With PBE in CP2K, the densities were calculated for 9 crystals of two elements. The results are listed in the table. The mean atomic mass is fixed by the formula. It is not obtained from the calculations.

| crystal | structure | density (g/cm³) | mean atomic mass (u) |
|---|---|---|---|
| NiS2 | Pa-3 | 4.594 | 40.9 |
| VS | NiAs type | 5.188 | 41.5 |
| NbAl2 | P6/mmm | 4.938 | 49.0 |
| YN | WC type | 5.731 | 51.5 |
| TiAg | P4/nmm | 7.341 | 77.9 |
| LaY | R-3m | 5.350 | 113.9 |
| RuSb2 | Pnnm | 8.546 | 114.9 |
| In2Sn | antifluorite | 5.961 | 116.1 |
| NiPt | P4/mmm | 15.711 | 126.9 |

A tendency is seen between density and mean atomic mass. Where the density is higher, the mean atomic mass is mostly higher too. VS is an exception. Its density is higher than that of NbAl2 (5.188 g/cm³ against 4.938 g/cm³). Yet its mean atomic mass, 41.5 u, is lower than that of NbAl2, 49.0 u.

In NbAl2, the atoms are heavier on average than in VS. They also take up more room, with 16.46 Å³ per atom against 13.28 Å³. Because density is mean atomic mass divided by volume per atom, this larger volume makes NbAl2 the less dense of the two. Of all entries, the density of NiPt is highest (15.711 g/cm³). That of NiS2 is lowest (4.594 g/cm³). With PBE, volumes usually come out slightly larger than measured, and densities slightly too low.